Using VASP 6.6.1 at the HSEsol level, we obtained the electron affinity, ionisation energy and band gap of 6 films with (100) faces that contain sulfur, as listed below. The crystal structures used here had previously been relaxed with PBE.

| crystal | crystal structure | film | electron affinity (eV) | ionisation energy (eV) | band gap (eV) |
|---|---|---|---|---|---|
| AuPS4(100) | I-4 | 9.8 Å | 5.2 | 6.593 | 1.378 |
| PdPtS2(100) | P2/m | 9.2 Å | 5.1 | 6.241 | 1.115 |
| CuBiSCl2(100) | Cmcm | 8.0 Å | 4.4 | 6.361 | 1.971 |
| In2TeS(100) | Pmn2_1 | 8.5 Å | 4.1 | 5.919 | 1.819 |
| SnPb4SeS4(100) | I4mm | 6.4 Å | 4.0 | 4.813 | 0.835 |
| ZnCd2S3(100) | I-4m2 | 8.1 Å | 4.0 | 6.675 | 2.720 |

- ZnCd2S3(100) shows the highest ionisation energy in the set, 6.675 eV, and SnPb4SeS4(100) the lowest, 4.813 eV.
- A higher ionisation energy is, for most entries, accompanied by a larger band gap.
- Exceptions do occur. AuPS4(100) has a higher ionisation energy than CuBiSCl2(100) (6.593 eV against 6.361 eV), yet its band gap is smaller (1.378 eV against 1.971 eV).